This page collects the calculated volume per atom and density of 19 crystals that contain cadmium, obtained with MACE-MPA-0+D3(BJ) in MACE. The mean atomic mass is listed for reference. It was not computed. It is fixed by the formula.

| crystal | volume per atom (Å³) | density (g/cm³) | mean atomic mass (u) |
|---|---|---|---|
| CdH2O2 (P-3m1) | 10.105 | 4.8 | 29 |
| MgCdO2 (P3m1) | 14.116 | 5.0 | 42 |
| Mg2ZnCdCl8 (P-1) | 22.361 | 3.2 | 42 |
| ZrCdO3 (R3c) | 13.270 | 6.3 | 50 |
| GaInCdO4 (Imma) | 12.867 | 6.7 | 52 |
| Zn3Cd2HgS6 (P3m1) | 22.381 | 5.0 | 68 |
| CdS (NiAs type) | 20.127 | 6.0 | 72 |
| CdS (rock salt) | 20.049 | 6.0 | 72 |
| MgCd3Se2S2 (Cmm2) | 26.316 | 4.6 | 73 |
| MgCd3Se2S2 (Pm) | 26.345 | 4.6 | 73 |
| CdSbS2Br (C2/m) | 24.541 | 5.1 | 76 |
| Zn2CdHgSeS3 (Pm) | 23.205 | 5.5 | 77 |
| Zn2CdSe3 (P6_3mc) | 24.741 | 5.4 | 80 |
| MgCd3Se4 (Amm2) | 28.189 | 5.0 | 85 |
| Y2CdSe4 (P3m1) | 33.017 | 4.4 | 87 |
| CdHgS2 (Cm) | 25.718 | 6.1 | 94 |
| MgZn3CdTe5 (R3m) | 30.776 | 5.2 | 97 |
| Cd2TeSe (Pmc2_1) | 31.823 | 5.6 | 108 |
| ZnCdTe2 (Cm) | 31.766 | 5.7 | 108 |

A rough rule holds in this set. A higher mean atomic mass tends to come with a larger volume per atom. Treat it as a tendency only. Here is a case that breaks the rule. Zn2CdSe3 has a mean atomic mass of 80 u, MgCd3Se2S2 (Pm) one of 73 u. So the mean atomic mass is higher for Zn2CdSe3. Its volume per atom is 24.741 Å³, though, and that is smaller than 26.345 Å³ for MgCd3Se2S2 (Pm). Which crystal has the largest volume per atom? It is Y2CdSe4, at 33.017 Å³. The smallest belongs to CdH2O2, at 10.105 Å³. The mean volume per atom is 12.590 Å³ for the 4 crystals that contain oxygen. It is 26.090 Å³ for the others in the table.